The table below lists the maximum instantaneous d-shell moment and maximum lasting d-shell moment of 14 crystals that contain cobalt, calculated with PBEsol+DMFT in w2dynamics. Structural relaxation had been done separately, with r2SCAN. The DMFT results are for the paramagnetic state at 600 K. Unlike the other columns, the mean atomic mass came directly from the composition.

```
crystal	structure	mean atomic mass (u)	max. instantaneous moment of a d shell (μB)	max. lasting moment of a d shell (μB)
CoNiO2	R-3m	37	1.088	0.519
Al5Co	I4/mcm	32	1.321	0.026
Al3CoNiRu	P3m1	50	1.341	0.202
HfCo2Si2	I4/mmm	71	1.347	0.134
Al7Co3Ni2Pt2	P2/m	62	1.357	0.405
GaCo	CsCl type	64	1.371	0.204
Ti2Co3Pt3	R-3m	107	1.592	0.492
Co7W	Fm-3m	75	1.671	0.894
CoPt4	I4/m	168	1.932	1.672
Co2NiPt12	I4/m	168	1.932	1.679
HfVCo2	P4/mmm	87	2.189	1.127
Fe2CoGe	F-43m	61	2.708	2.491
Mn2CoSi	F-43m	49	3.098	2.768
MnCoPtGe	F-43m	95	3.852	3.733
```

As a rule, where the maximum lasting d-shell moment was larger, the maximum instantaneous d-shell moment was larger too. CoNiO2 and HfCo2Si2 went against this trend. CoNiO2 had the larger maximum lasting d-shell moment of the two (0.519 μB against 0.134 μB), yet its maximum instantaneous d-shell moment was smaller: 1.088 μB against 1.347 μB. Of the entries, 3 contain aluminium. Their mean maximum instantaneous d-shell moment was 1.340 μB, against 2.071 μB for the others. Calculations of this kind did not show whether all of these crystals could be synthesised, and some were known only as hypothetical structures.